## Minimum direct gaps across crystals that contain tungsten

We calculate the minimum direct gaps of 7 crystals that contain tungsten with PBE, running FLEUR, and collect the results in this table. Unlike the other columns, the mean atomic mass follows from the formula rather than from the calculations.

<table>
<tr><th>crystal</th><th>mean atomic mass (u)</th><th>minimum direct gap (eV)</th></tr>
<tr><td>Li6WO6 (R-3)</td><td>25</td><td>3.38</td></tr>
<tr><td>Li2ZrWO6 (R3)</td><td>38</td><td>3.22</td></tr>
<tr><td>Sr2ZnWO6 (Fm-3m)</td><td>52</td><td>3.13</td></tr>
<tr><td>Ba2CaWO6 (I4/m)</td><td>59</td><td>2.93</td></tr>
<tr><td>ZnWO4 (P2/c)</td><td>52</td><td>2.89</td></tr>
<tr><td>WN2 (P6_3/mmc)</td><td>71</td><td>1.69</td></tr>
<tr><td>WO3 (ReO3 type)</td><td>58</td><td>1.65</td></tr>
</table>

The table's largest minimum direct gap belongs to Li6WO6 (3.38 eV), its smallest to WO3 (1.65 eV). As a rule, though not without exceptions, the minimum direct gap is smaller where the mean atomic mass is higher. The tendency does not hold for Ba2CaWO6 and ZnWO4. Although Ba2CaWO6 has a higher mean atomic mass (59 u, against 52 u for ZnWO4), its minimum direct gap of 2.93 eV is larger than the 2.89 eV of ZnWO4.